The table lists mean nearest-neighbour distance and lattice parameter c for 6 crystals of space group P6_222 that contain tin, calculated with PET-OMat-S in UPET.

```
crystal,mean nearest-neighbour distance (Å),c (Å)
WSn2,2.9337,7.560
SnO2,1.9502,6.611
MoSn2,2.9234,7.514
CrSn2,2.8848,7.353
Al2Sn,3.0019,7.876
HfSn2,3.0023,7.616
```

Across the table, lattice parameters c and mean nearest-neighbour distances mostly rise together. Not every pair follows the rule. The lattice parameter c of Al2Sn is larger than that of HfSn2, 7.876 Å against 7.616 Å, yet its mean nearest-neighbour distance, 3.0019 Å, is smaller than that of HfSn2, 3.0023 Å.

Down one group, the mean nearest-neighbour distance rises at each step: CrSn2 2.8848 Å, MoSn2 2.9234 Å, WSn2 2.9337 Å. The mean nearest-neighbour distance is largest for HfSn2, at 3.0023 Å, and smallest for SnO2, at 1.9502 Å.